For 11 single layers, the table gives the band gap and ionisation energy. These are calculated values, obtained with rSCAN in GPAW. Be aware that the structures were not relaxed with the same method. The relaxation was done earlier with LDA.

```
crystal   band gap (eV)  ionisation energy (eV)
ZrS2                1.4                   6.722
Bi2TeSe2            1.5                   6.158
BN                  5.2                   6.090
Sc2TeSe2            1.3                   5.936
AlB3N4              4.6                   5.860
ZrSe2               0.6                   5.834
Al3BN4              3.5                   5.628
AlN                 3.4                   5.611
AlBN2               3.8                   5.502
FePTe3              0.4                   5.143
PbO                 3.2                   5.080
```

The ionisation energy spans a range from 5.080 eV for PbO up to 6.722 eV for ZrS2, which mark the lowest and highest values in the set. The band gap does not appear to depend in any clear way on the ionisation energy for these crystals.